### Computed outward shift of the neighbours and maximum shift of a host atom for point defects in crystals that contain nitrogen

The following 13 point defects in crystals that contain nitrogen are shown with outward shift of the neighbours and maximum shift of a host atom. The calculations used PBE and were run in VASP 6.6.1.

| crystal | crystal structure | defect | mean outward shift of neighbours (Å) | max. shift of a host atom (Å) |
|---|---|---|---|---|
| Al2PN | Cm | P vacancy, −2.25% biaxial strain in the (10-10) plane, cell of 31 atoms | -0.23 | 0.39 |
| YSc2InN4 | Pmm2 | Y vacancy, cell of 31 atoms | 0.13 | 0.23 |
| InAlN2 | Pmc2_1 | Al-on-In antisite, cell of 32 atoms | -0.21 | 0.22 |
| Al2GaN3 | Cm | Ga vacancy (site 2 of 2), cell of 35 atoms | 0.16 | 0.19 |
| TaMo7N8 | P3m1 | Mo vacancy (site 3 of 3), cell of 31 atoms | 0.01 | 0.15 |
| HfTi4N5 | C2/m | N vacancy (next to 6 Ti), cell of 29 atoms | 0.11 | 0.12 |
| ZrHf3Nb2N6 | P3m1 | N vacancy (site 1 of 6), cell of 35 atoms | 0.04 | 0.09 |
| Mg4ZrSi2SnN8 | P1 | N vacancy (site 8 of 8), cell of 31 atoms | 0.05 | 0.08 |
| ScInN2 | Amm2 | Sc-on-In antisite (site 2 of 3), cell of 24 atoms | -0.05 | 0.08 |
| Si3N4 | Fd-3m | N vacancy, cell of 27 atoms | 0.00 | 0.06 |
| Ta2N | P-31m | N vacancy (site 2 of 2), cell of 26 atoms | 0.00 | 0.03 |
| TiMoN2 | P-6m2 | Ti-on-Mo antisite, cell of 36 atoms | 0.00 | 0.02 |
| HfTiCN | R3m | C-on-N antisite, cell of 28 atoms | -0.01 | 0.02 |

At 0.16 Å, the outward shift of the neighbours of the Ga vacancy in Al2GaN3 is the largest here. The outward shift of the neighbours of the P vacancy in Al2PN, -0.23 Å, is the smallest. In this table, the outward shift of the neighbours does not clearly track the maximum shift of a host atom. The mean outward shift of the neighbours is -0.09 Å for the 3 crystals that contain aluminium and 0.03 Å for the rest.